Summary of density and density of states near the Fermi level in crystals that contain copper

Below are density and density of states near the Fermi level of 17 crystals that contain copper, all computed with LDA using SIESTA 5.4.2. Since LDA tends to give slightly smaller volumes than measured, the densities are likely slightly too high.

| crystal | density (g/cm³) | DOS within 0.2 eV of the Fermi level (states/eV per atom) |
|---|---|---|
| CdCuO2 (P-4m2) | 7.7 | 0.23 |
| Al2Cu (antifluorite) | 4.2 | 0.28 |
| AlCuAg (P3m1) | 7.8 | 0.29 |
| CuAuSn2 (P-3m1) | 10.5 | 0.31 |
| Al2CuAg (P2/m) | 6.5 | 0.31 |
| CuAgPtSn (F-43m) | 12.9 | 0.32 |
| Al3Cu3Ir2 (P3m1) | 9.8 | 0.33 |
| Al4NiCu (P4/mmm) | 4.2 | 0.33 |
| Al2Cu (Cmcm) | 4.7 | 0.33 |
| Al4CuRh (P4/mmm) | 4.7 | 0.46 |
| Ni2Cu5 (C2/m) | 9.8 | 0.50 |
| Al2Ni2CuPt (P-4m2) | 8.1 | 0.60 |
| CuMo (WC type) | 10.0 | 0.70 |
| Cu4Mo (I4/m) | 9.9 | 0.83 |
| AlCuRu2 (I-4m2) | 9.5 | 0.95 |
| TiCu (P4/mmm) | 7.0 | 1.13 |
| Cu2O (antifluorite) | 7.6 | 1.25 |

With almost equal densities of 7.7 g/cm³ and 7.6 g/cm³, CdCuO2 and Cu2O still differ clearly in density of states near the Fermi level: 0.23 states/eV per atom against 1.25 states/eV per atom. Sorting by the density gives no clear trend in the density of states near the Fermi level. Mean density: 6.6 g/cm³ for the 9 crystals that contain aluminium, 9.4 g/cm³ for the others.